### Crystals that contain magnesium, with computed mean nearest-neighbour distance, density and minimum direct gap

The table below lists the mean nearest-neighbour distance, density and minimum direct gap of 15 crystals that contain magnesium, as calculated with optB88-vdW in CP2K.

| crystal | mean nearest-neighbour distance (Å) | density (g/cm³) | minimum direct gap (eV) |
|---|---|---|---|
| MgGaInO4 (R3m) | 2.014 | 5.33 | 2.0 |
| MgSnO3 (cubic perovskite) | 2.184 | 4.83 | 1.7 |
| Sr3MgO4 (Pm-3m) | 2.515 | 4.58 | 2.0 |
| MgPbS2 (R3m) | 2.560 | 4.26 | 1.7 |
| Mg2GeO4 (spinel) | 1.892 | 4.21 | 3.1 |
| MgCdS2 (P4/mmm) | 2.707 | 4.20 | 1.3 |
| SrMg2Sb2 (P-3m1) | 3.004 | 4.06 | 1.4 |
| Mg2TeS (P4/mmm) | 2.828 | 3.77 | 1.2 |
| MgTe (P4_2/mnm) | 2.809 | 3.45 | 2.1 |
| MgCdS2 (I-42d) | 2.500 | 3.36 | 1.9 |
| Mg4ZrN4 (P-43m) | 2.133 | 3.30 | 2.7 |
| MgO2 (Pa-3) | 1.720 | 3.18 | 3.9 |
| MgBrF (P6_3/mmc) | 2.167 | 2.83 | 3.5 |
| Mg4As2Se (P-6m2) | 2.571 | 2.73 | 0.4 |
| LiMgP (half-Heusler) | 2.609 | 1.89 | 2.3 |

As a rule, though not without exceptions, the minimum direct gap is smaller for those crystals whose mean nearest-neighbour distance is larger. If LiMgP is compared with MgSnO3, the tendency is seen to be reversed. The mean nearest-neighbour distance of LiMgP (2.609 Å) is larger than that of MgSnO3 (2.184 Å), whereas its minimum direct gap (2.3 eV) is larger than that of MgSnO3 (1.7 eV). The crystals Mg4As2Se and LiMgP have nearly the same mean nearest-neighbour distance (2.571 Å and 2.609 Å), yet their values of minimum direct gap differ clearly: 0.4 eV against 2.3 eV.